### Calculated Poisson's ratio and mean nearest-neighbour distance for crystals of two elements

The Poisson's ratio and mean nearest-neighbour distance below were calculated for 7 crystals of two elements with PBE, using SIESTA.

| crystal | structure | Poisson's ratio | mean nearest-neighbour distance (Å) |
|---|---|---|---|
| BaSr3 | Fm-3m | 0.24 | 4.097 |
| YSb | rock salt | 0.26 | 3.100 |
| ScSb | rock salt | 0.28 | 2.948 |
| TaRu3 | Cu3Au type | 0.30 | 2.758 |
| MgAl | WC type | 0.30 | 3.021 |
| OsSi | P2_13 | 0.31 | 2.395 |
| NiPt3 | Cu3Au type | 0.34 | 2.741 |

At 4.097 Å, the mean nearest-neighbour distance of BaSr3 is the largest in the table. At 2.395 Å, that of OsSi is the smallest. Mean nearest-neighbour distance and Poisson's ratio mostly run opposite: a larger mean nearest-neighbour distance usually comes with a lower Poisson's ratio. One exception is MgAl compared with ScSb: a larger mean nearest-neighbour distance (3.021 Å against 2.948 Å), but a higher Poisson's ratio (0.30 against 0.28).